# Films with (11-20) faces: ionisation energy, electron affinity and band gap

The ionisation energy, electron affinity and band gap shown here were calculated for 7 films with (11-20) faces with SIESTA 5.4.2 at the vdW-DF level. All structures were taken from an earlier relaxation with PBE.

```
crystal            crystal structure    film  ionisation energy (eV)  electron affinity (eV)  band gap (eV)
SiC(11-20)                     P-6m2  10.8 Å                     5.1                    4.31           0.82
Ga2SbP(11-20)                    R3m   4.1 Å                     5.1                    3.59           1.53
Ga2In3As4P(11-20)                R3m   4.2 Å                     5.2                    3.56           1.68
AlBN2(11-20)                    P3m1   5.7 Å                     5.2                    2.82           2.37
PbSbAsO6(11-20)                 P312  10.4 Å                     7.3                    4.80           2.45
Al2PN(11-20)                     R3m   3.5 Å                     5.9                    3.10           2.77
LiTaO3(11-20)                    R3c   7.8 Å                     7.1                    4.05           3.02
```

The band gap ranges from 0.82 eV for SiC(11-20) to 3.02 eV for LiTaO3(11-20). For most crystals, the higher the ionisation energy, the larger the band gap. PbSbAsO6(11-20) and Al2PN(11-20) go against this. PbSbAsO6(11-20) has the higher ionisation energy (7.3 eV against 5.9 eV), yet its band gap, 2.45 eV, is smaller than that of Al2PN(11-20), 2.77 eV.